# Table of formation energy and volume per atom for crystals of space group Pm

For 16 crystals of space group Pm I computed formation energy and volume per atom at the PET-MAD-S 1.6 level in UPET 0.3.1. The table gives the values.

| crystal | formation energy (eV/atom) | volume per atom (Å³) |
|---|---|---|
| Si11Sn5 | 0.18 | 24.304 |
| Si8Ge7C | 0.13 | 19.922 |
| Cu2Ag3PdSn2 | -0.03 | 16.815 |
| Sb4Te4SeS | -0.16 | 32.284 |
| Bi2Sb2Te5Se | -0.24 | 34.157 |
| K6Au2Si3Ge5 | -0.26 | 29.882 |
| AlIn4SbAsP3 | -0.34 | 26.837 |
| GaIn3As4 | -0.37 | 26.977 |
| AlIn5As4P2 | -0.41 | 26.496 |
| Ti2IrMoSi4 | -0.54 | 14.266 |
| ZrTi3Si3Ge | -0.78 | 15.857 |
| Zr3NbSi2Ge2 | -0.81 | 17.559 |
| ScAlGa2N4 | -1.18 | 11.853 |
| ZrHf5N4 | -1.58 | 13.959 |
| ZrHf2CN2 | -1.71 | 12.129 |
| Y3Sc6GaN10 | -1.88 | 12.275 |

The formation energy and the volume per atom tend to rise together: a higher formation energy usually comes with a larger volume per atom. An exception is Cu2Ag3PdSn2: its formation energy (-0.03 eV/atom) is higher than that of GaIn3As4 (-0.37 eV/atom), yet its volume per atom (16.815 Å³) is smaller than that of GaIn3As4 (26.977 Å³). Among the entries, 3 crystals contain antimony. Their mean volume per atom comes to 31.093 Å³, while the remaining crystals give 18.638 Å³. Of all the crystals, Bi2Sb2Te5Se has the largest volume per atom, at 34.157 Å³, and ScAlGa2N4 has the smallest, at 11.853 Å³. I note that calculations like these cannot tell which of the crystals can be made. Some of them exist only on paper.